Table of distance to the site's neighbours and change in volume per atom for point defects in crystals that contain platinum

The table below lists the distance to the site's neighbours and change in volume per atom of 15 point defects in crystals that contain platinum, all calculated with PET-OMAD-S in UPET.

| crystal | crystal structure | defect | mean distance to neighbours (Å) | change in volume (%) |
|---|---|---|---|---|
| PdPtSi2 | Pmn2_1 | 12.5% Ga | 2.6303 | 0.6 |
| Al4Ni3Pt | R3 | 6.25% Ga | 2.6893 | 0.1 |
| PtRu | P4/mmm | 12.5% Pd, −1.6% biaxial strain in the (001) plane | 2.6998 | -0.1 |
| YZnPt | I4mm | 20% Cu | 3.0989 | -0.8 |
| Pd2Pt2Si3Ge | Pm | 25% Au | 2.7313 | 1.6 |
| Hf2PtIrSi2 | Pmc2_1 | Au-doped, cell of 24 atoms | 2.5382 | 0.5 |
| Al6CuPt2 | P-3m1 | 4.17% Ge | 2.7884 | 0.0 |
| PtTe2 | CdI2 type | P-doped, cell of 27 atoms | 2.4270 | -1.7 |
| Pt2W | Immm | Nb-doped, cell of 27 atoms | 2.7778 | 0.4 |
| AgPt | WC type | 5.56% Ni | 2.7742 | -0.7 |
| Al3Ni2Pt | Cmmm | 8.33% Ga | 2.7214 | 0.1 |
| Al4CuPt3 | R3 | 12.5% Cd | 2.7260 | 2.5 |
| BaPtGe | P2_13 | 12.5% K | 3.7740 | -0.2 |
| CaPt2 | cubic Laves | Zn-doped, cell of 24 atoms | 2.6137 | -0.2 |
| BaPtSi3 | I4mm | Cs-doped, cell of 25 atoms | 3.3728 | 0.9 |

The distance to the site's neighbours ranges from 2.4270 Å for P-doped PtTe2 to 3.7740 Å for BaPtGe with 12.5% K. The change in volume per atom and the distance to the site's neighbours vary largely independently of each other across the table.